# Summary of band gaps in crystals of space group R32

Using FLEUR with revPBE, we computed the band gaps of 10 crystals of space group R32. The table summarizes the results. Prior to these calculations, each structure was relaxed using PBEsol. Unlike the other columns, the mean atomic mass follows directly from the formula.

| crystal | band gap (eV) | mean atomic mass (u) |
|---|---|---|
| Zr3CN | 0.00 | 59.94 |
| Y2Mg | 0.00 | 67.37 |
| Zr3Hf3C2N2 | 0.00 | 86.12 |
| Cr3Mo3Si2 | 0.00 | 62.50 |
| Ti3Al2W3 | 0.00 | 93.64 |
| KLiBi2O6 | 0.27 | 56.00 |
| Mg6P3BrCl2 | 1.24 | 32.46 |
| KLiNb2O6 | 2.00 | 32.78 |
| CaZrAl2O6 | 3.79 | 28.13 |
| LaYAl2O6 | 4.61 | 37.78 |

Taken as a group, the 4 crystals that contain oxygen have a mean band gap of 2.67 eV, while the others have one of 0.21 eV. On the whole, entries whose mean atomic mass is higher show a smaller band gap. Compare LaYAl2O6 and Mg6P3BrCl2: LaYAl2O6 has the higher mean atomic mass, 37.78 u against 32.46 u, yet its band gap of 4.61 eV is larger than the 1.24 eV found for Mg6P3BrCl2.